Calculations with PBE in VASP gave the density and volume per atom of 12 crystals of two elements. The table shows the results. The formula alone gives the mean atomic mass. No calculation is needed for it.

| crystal | structure | density (g/cm³) | volume per atom (Å³) | mean atomic mass (u) |
|---|---|---|---|---|
| Ca3Si2 | R-3c | 2.1 | 28.1 | 35 |
| Si3F4 | F-43m | 2.4 | 15.8 | 23 |
| SeS4 | P-43m | 2.5 | 27.5 | 41 |
| TiAl3 | Cmmm | 3.0 | 18.0 | 32 |
| NaI | R-3m | 3.6 | 34.8 | 75 |
| CoH4 | P-4m2 | 4.5 | 4.7 | 13 |
| SnF3 | P4mm | 5.1 | 14.3 | 44 |
| Sn4Se3 | Pm-3m | 5.5 | 30.6 | 102 |
| Sn3Br | Cu3Au type | 6.3 | 28.6 | 109 |
| Ni3Si | Fmm2 | 7.7 | 11.0 | 51 |
| LiMo3 | Cu3Au type | 8.2 | 14.8 | 74 |
| PtIr2 | rutile | 15.7 | 20.4 | 193 |

There is a trend between the density and the mean atomic mass. Crystals with a higher density mostly show a higher mean atomic mass. CoH4 and Ca3Si2 break the pattern. The density is 4.5 g/cm³ for CoH4 and 2.1 g/cm³ for Ca3Si2. The mean atomic mass is 13 u for CoH4 and 35 u for Ca3Si2, so that of CoH4 is lower. The atoms of Ca3Si2 are heavier than those of CoH4. They also take up more room, 28.1 Å³ per atom against 4.7 Å³. This is why Ca3Si2 is still the less dense crystal. SnF3 likewise goes against the tendency when set beside NaI. Its density of 5.1 g/cm³ exceeds the 3.6 g/cm³ of NaI. However, the mean atomic mass of SnF3 is lower: 44 u, against 75 u for NaI. NaI is less dense than SnF3, although its atoms are heavier. The reason is that they take up more room: 34.8 Å³ per atom against 14.3 Å³.